The table that follows gives calculated values of outward shift of the neighbours and maximum shift of a host atom for 17 point defects in crystals that contain germanium. All calculations were run in GPAW with PBE.

\begin{tabular}{lrrrr}
\hline
crystal & crystal structure & defect & mean outward shift of neighbours (Å) & max. shift of a host atom (Å) \\
\hline
Si3Ge13 & Cm & Si vacancy (site 3 of 3), cell of 31 atoms & -0.242 & 0.495 \\
Ge9Sn & Cm & Ge vacancy (site 7 of 9), cell of 29 atoms & -0.501 & 1.855 \\
SiGeSn & Pm & Sn-on-Si antisite (next to 2 Ge, 1 Si and 1 Sn), cell of 24 atoms & 0.172 & 0.200 \\
SiGe15 & Pm & Ge vacancy (site 2 of 15), cell of 31 atoms & -0.255 & 0.288 \\
Si4Ge & R3m & Ge vacancy (site 2 of 2), cell of 29 atoms & -0.346 & 0.523 \\
Mg4SiGeO8 & P3m1 & O vacancy (site 1 of 4), cell of 27 atoms & -0.217 & 0.217 \\
Ge5Te4S & Cm & Te vacancy (site 4 of 4), cell of 29 atoms & -0.124 & 0.826 \\
SiGe2 & I-4m2 & Ge vacancy (next to 4 Si), cell of 29 atoms & -0.333 & 0.336 \\
SiGe & Cm & Ge vacancy (next to 1 Ge and 3 Si), cell of 35 atoms & -0.190 & 0.279 \\
GeSiC2 & P-4m2 & C vacancy, cell of 31 atoms & -0.039 & 0.130 \\
Si3Ge7Sn2 & P3m1 & Sn vacancy (next to 4 Ge), cell of 35 atoms & -0.486 & 0.627 \\
Si3Ge7 & R3m & Si vacancy (site 3 of 3), cell of 29 atoms & -0.289 & 0.505 \\
SiGe2Sn & R3m & Ge vacancy (next to 1 Si and 3 Sn), cell of 27 atoms & -0.426 & 0.510 \\
Ge7Sn & P-43m & Ge vacancy (next to 4 Ge), cell of 31 atoms & -0.338 & 0.438 \\
SiGe3S8 & C2 & S vacancy (site 3 of 4), cell of 23 atoms & -0.325 & 0.638 \\
SiGe5 & R3 & Si vacancy (site 2 of 2), cell of 23 atoms & -0.303 & 0.457 \\
Si5GeN8 & Pm & Si vacancy (site 4 of 5), cell of 27 atoms & 0.083 & 0.148 \\
\hline
\end{tabular}

A larger maximum shift of a host atom generally goes along with a smaller outward shift of the neighbours in this table. The tendency is not without exceptions. Thus the Te vacancy in Ge5Te4S has a larger maximum shift of a host atom than the Ge vacancy in SiGe2 (0.826 Å against 0.336 Å), yet its outward shift of the neighbours is larger: -0.124 Å compared with -0.333 Å. At the upper end of the outward shift of the neighbours values stands the Sn-on-Si antisite in SiGeSn with 0.172 Å. The lower end is held by the Ge vacancy in Ge9Sn, with -0.501 Å.